Using PBEsol within GPAW 26.7.0, we calculated the formation energy and mean nearest-neighbour distance of 13 crystals of space group P-6. The results are collected in the table.

```
crystal     formation energy (eV/atom)  mean nearest-neighbour distance (Å)
Sc6SiSnB                        −0.499                               2.6766
Si3Pb3N8                         0.058                               1.8544
Na2Sr2CS                        −0.244                               2.7801
TaMoC2                          −0.003                               2.1049
Pd3W3SiGe2                      −0.059                               2.4600
Si3Sn3N8                        −0.397                               1.8228
Ta2MoN3                         −0.962                               2.0611
ZrTaC2                          −0.034                               2.1588
Pd4SiGe                         −0.667                               2.4813
Si3Ge3N8                        −0.649                               1.7721
Ta5NbN6                         −1.338                               2.0763
TaWC2                           −0.024                               2.1076
TiTa2N3                         −1.445                               2.0591
```

Within this table, no clear relation between the mean nearest-neighbour distance and the formation energy is apparent. In the series Si3Ge3N8 1.7721 Å, Si3Sn3N8 1.8228 Å, Si3Pb3N8 1.8544 Å, where a single element is replaced by the next member of its group, the mean nearest-neighbour distance increases at every step.